For 9 crystals of two elements I calculated the Fermi velocity and density of states near the Fermi level with AM05, using Elk. The results are in the table. The geometries come from an earlier relaxation with PBE. The mean atomic mass in the table is not a calculated result. It follows from the formula.

```
crystal    structure  mean Fermi velocity (×10⁵ m/s)  DOS within 0.2 eV of the Fermi level (states/eV per atom)  mean atomic mass (u)
TaV             Cmmm                            3.96                                                       1.70                   116
WMo           P2_1/m                            7.14                                                       0.53                   140
IrRu         WC type                            5.13                                                       0.95                   147
AlPb            R-3m                           12.39                                                       0.47                   117
TiCu            R-3m                            3.22                                                       1.21                    56
NiRu            R-3m                            3.51                                                       1.40                    80
Fe3Pt     Cu3Au type                            3.11                                                       1.13                    91
FeN      zinc blende                            3.58                                                       0.68                    35
InP        NiAs type                            6.62                                                       0.37                    73
```

Sorting by density of states near the Fermi level roughly reverses the order by Fermi velocity, since higher densities of states near the Fermi level tend to come with lower Fermi velocities. One pair that does not fit is TaV (density of states near the Fermi level 1.70 states/eV per atom, Fermi velocity 3.96 ×10⁵ m/s) and Fe3Pt (density of states near the Fermi level 1.13 states/eV per atom, Fermi velocity 3.11 ×10⁵ m/s). The density of states near the Fermi level of TaV is higher, and still its Fermi velocity is higher.